# Change in volume per atom and density of states near the Fermi level in point defects in crystals that contain tantalum

For 16 point defects in crystals that contain tantalum, the table gives the change in volume per atom and density of states near the Fermi level as calculated with r2SCAN+SOC in the unnamed code.

```
crystal    crystal structure                                                               defect  change in volume (%)  DOS within 0.4 eV of the Fermi level (states/eV per atom)
TaMoN                 P4/nmm                                                               25% As                 23.06                                                      0.390
TaBe2            cubic Laves                                           Mo-doped, cell of 24 atoms                 −1.09                                                      0.534
Ta4NbN5                P-6m2                                           Mo-doped, cell of 40 atoms                 −0.40                                                      0.067
TaCo3             Cu3Au type                                                                25% W                 −0.91                                                      0.778
TaW2Mo2C5               P3m1                                                             16.7% Mn                 −1.39                                                      0.259
Ta                       bcc                                                              3.12% Y                  1.12                                                      1.291
Zr3TaC4                Pm-3m                                           Hf-doped, cell of 32 atoms                 −0.29                                                      0.214
Zr2TaSiC4               P3m1                                           Ga-doped, cell of 32 atoms                  1.04                                                      0.284
TaN                  WC type  W-doped, −2.4% biaxial strain in the (0001) plane, cell of 36 atoms                 −0.17                                                      0.074
TiTaAl2               P4/mmm                                           Zn-doped, cell of 32 atoms                 −0.26                                                      0.569
Ta2GaC              P6_3/mmc                                           In-doped, cell of 32 atoms                  1.22                                                      0.346
TaNb2C3                 P2/m                                           Ti-doped, cell of 24 atoms                 −0.63                                                      0.335
Ta15W                  Pm-3m                                            V-doped, cell of 32 atoms                 −0.77                                                      1.249
Ta5B6                   Cmmm                                                              8.33% N                  1.28                                                      0.261
TaC                rock salt                                           Ga-doped, cell of 54 atoms                 −0.20                                                      0.274
TiTa2Si2              P4/mbm                                           Sb-doped, cell of 30 atoms                  2.28                                                      0.402
```

Here the density of states near the Fermi level gives no clear guide to the change in volume per atom. TaMoN with 25% As has the largest change in volume per atom in the table, 23.06 %, and TaW2Mo2C5 with 16.7% Mn has the smallest change in volume per atom, −1.39 %. The 3 crystals that contain nitrogen have a mean change in volume per atom of 7.50 %, while the others average 0.11 %.